This page collects calculated surface energy and mean nearest-neighbour distance for 7 films that contain germanium. The calculations were carried out in UPET 0.3.1 at the PET-OMAD-S level.

```
crystal        crystal structure    film  surface energy (J/m²)  mean nearest-neighbour distance (Å)
Ge3SnTe4(010)                 Cm   6.3 Å                   0.50                                 2.74
RuGe(110)              CsCl type  17.0 Å                   1.33                                 2.55
Si3GeC2(110)              C222_1   4.6 Å                   1.33                                 1.91
WGe2(101)                 I4/mmm  15.3 Å                   1.72                                 2.65
W2Si3Ge(010)                Amm2   9.2 Å                   2.07                                 2.54
Ge2SiN4(010)              P2_1/m   6.0 Å                   2.24                                 1.72
Si2GeC5(010)                  Cm   7.5 Å                   2.33                                 1.68
```

Of all crystals in the table, Ge3SnTe4(010) has the lowest surface energy (0.50 J/m²) and Si2GeC5(010) the highest (2.33 J/m²). Crystals with a higher surface energy tend to have a smaller mean nearest-neighbour distance.

WGe2(101) and Si3GeC2(110) go against this. Although the surface energy of WGe2(101) (1.72 J/m²) is higher than that of Si3GeC2(110) (1.33 J/m²), a larger mean nearest-neighbour distance is obtained for WGe2(101): 2.65 Å against 1.91 Å. Among the listed crystals, 4 contain silicon. Their mean surface energy is 1.99 J/m², against 1.18 J/m² for the others.